This table holds work function, surface energy and mean nearest-neighbour distance for 10 films with (0001) faces, all calculated in GPAW 26.7.0 at the LDA level.

| crystal | crystal structure | film | work function (eV) | surface energy (J/m²) | mean nearest-neighbour distance (Å) |
|---|---|---|---|---|---|
| Mn3Ga(0001) | P6_3/mmc | 8.1 Å | 5.08 | 2.0 | 2.350 |
| Cu3Sn(0001) | P6_3/mmc | 8.4 Å | 4.93 | 1.2 | 2.568 |
| KMo3S3(0001) | P6_3/m | 10.9 Å | 4.68 | 1.3 | 2.524 |
| Te(0001) | P3_121 | 10.0 Å | 4.54 | 0.6 | 2.785 |
| In3Ni2(0001) | P-3m1 | 15.7 Å | 4.51 | 1.4 | 2.589 |
| MoSi2(0001) | P6_222 | 13.1 Å | 4.45 | 2.3 | 2.485 |
| TaSi2(0001) | P6_222 | 10.9 Å | 4.41 | 2.7 | 2.560 |
| Tl3Pb(0001) | P6_3/mmc | 8.4 Å | 3.98 | 0.4 | 3.297 |
| Hf(0001) | P6/mmm | 10.1 Å | 3.47 | 2.0 | 2.821 |
| BaPb3(0001) | R-3m | 14.2 Å | 3.44 | 0.5 | 3.325 |

Work function and mean nearest-neighbour distance tend to move in opposite directions: where work function is larger, mean nearest-neighbour distance is usually smaller. The tendency does not hold for Cu3Sn(0001) and MoSi2(0001). Despite a larger work function (4.93 eV against 4.45 eV), Cu3Sn(0001) has a larger mean nearest-neighbour distance, 2.568 Å against 2.485 Å. BaPb3(0001) has the largest mean nearest-neighbour distance, 3.325 Å. Mn3Ga(0001) has the smallest, 2.350 Å.